For each of 11 point defects in crystals that contain oxygen, the following table gives the change in volume per atom and maximum gap near the Fermi level as calculated with HSE06 in the unnamed code.

```
crystal   crystal structure                      defect  change in volume (%)  max. gap near the Fermi level (eV)
Cu2GeO4            I4_1/amd  Ga-doped, cell of 28 atoms                 -0.11                               2.712
CdSnO3                 Pnma                    4.17% Se                  3.87                               1.653
SiO2                 rutile                      25% Se                 11.72                               3.198
SnO2                 rutile                    6.25% Pd                 -0.82                               3.175
LiO                P6_3/mmc   K-doped, cell of 32 atoms                 12.05                               4.359
YVO4                 I4_1/a  Ta-doped, cell of 24 atoms                  1.70                               4.591
BaTiO3                 Amm2  Lu-doped, cell of 40 atoms                 -2.78                               3.654
Ta2O5                  Pmmn                      25% Cr                 -3.59                               2.283
Sr3Al2O6             I4/mmm   S-doped, cell of 44 atoms                  3.83                               2.888
Y2O3                   C2/m  Nb-doped, cell of 30 atoms                 -1.47                               3.270
Si2N2O               Cmc2_1                      25% Sb                  5.37                               2.256
```

Comparing the change in volume per atom with the maximum gap near the Fermi level across the table reveals no systematic trend. Despite nearly equal change in volume per atom (3.87 % for CdSnO3 with 4.17% Se, 3.83 % for S-doped Sr3Al2O6), these two crystals differ clearly in maximum gap near the Fermi level (1.653 eV and 2.888 eV). Among these crystals, K-doped LiO has the largest change in volume per atom, 12.05 %, and Ta2O5 with 25% Cr the smallest change in volume per atom, -3.59 %.